### Lattice parameter a and density of crystals of space group Pm-3m that contain nitrogen

For 10 crystals of space group Pm-3m that contain nitrogen, the table gives the lattice parameter a and density as calculated with revTPSS in VASP. We take the mean atomic mass from the formula, not from the calculations.

| crystal | a (Å) | density (g/cm³) | mean atomic mass (u) |
|---|---|---|---|
| Fe3PdN | 3.820 | 8.58 | 58 |
| Ca3AuN | 4.823 | 4.90 | 66 |
| Ca3BiN | 4.904 | 4.83 | 69 |
| Zr3HfN4 | 4.565 | 8.87 | 64 |
| Ba3PN | 5.419 | 4.77 | 91 |
| Ba3BiN | 5.570 | 6.10 | 127 |
| Fe3NiN | 3.739 | 7.63 | 48 |
| Sc3InN | 4.447 | 4.98 | 53 |
| ZrHf3N4 | 4.529 | 12.20 | 85 |
| Fe3RhN | 3.808 | 8.55 | 57 |

Ba3BiN shows the largest lattice parameter a in the table, at 5.570 Å, while Fe3NiN has the smallest, at 3.739 Å. The table shows a tendency for lattice parameter a and mean atomic mass to rise together. One departure is seen for Ca3AuN, whose lattice parameter a of 4.823 Å is larger than the 4.529 Å of ZrHf3N4, while its mean atomic mass of 66 u is lower than the 85 u of ZrHf3N4.